For 10 crystals of space group Cmmm, maximum zone-centre phonon frequency without LO shift and volume per atom were calculated with PET-OMAD-S in UPET 0.3.1. The table sums up what came out.

```
crystal      max. phonon at Γ, no LO shift (cm⁻¹)  volume per atom (Å³)
RuSiO4                                        865                  9.11
ZrTiO4                                        772                 11.50
Ca3CdO4                                       457                 13.34
Ta2O5                                         828                 13.78
NbAl                                          315                 16.43
Li4BrCl3                                      410                 17.18
LiGa2As2                                      382                 18.16
BaHfInGe2                                     239                 24.26
WMoS6                                         499                 26.97
Cs2Ca2BrCl5                                   265                 31.48
```

Sorting by volume per atom mostly sorts by maximum zone-centre phonon frequency without LO shift in reverse: crystals with a larger volume per atom generally show a lower maximum zone-centre phonon frequency without LO shift. WMoS6 goes against this: its volume per atom is larger than that of NbAl (26.97 Å³ against 16.43 Å³), yet its maximum zone-centre phonon frequency without LO shift is higher (499 cm⁻¹ against 315 cm⁻¹). The largest volume per atom in the table belongs to Cs2Ca2BrCl5, at 31.48 Å³, and the smallest to RuSiO4, at 9.11 Å³.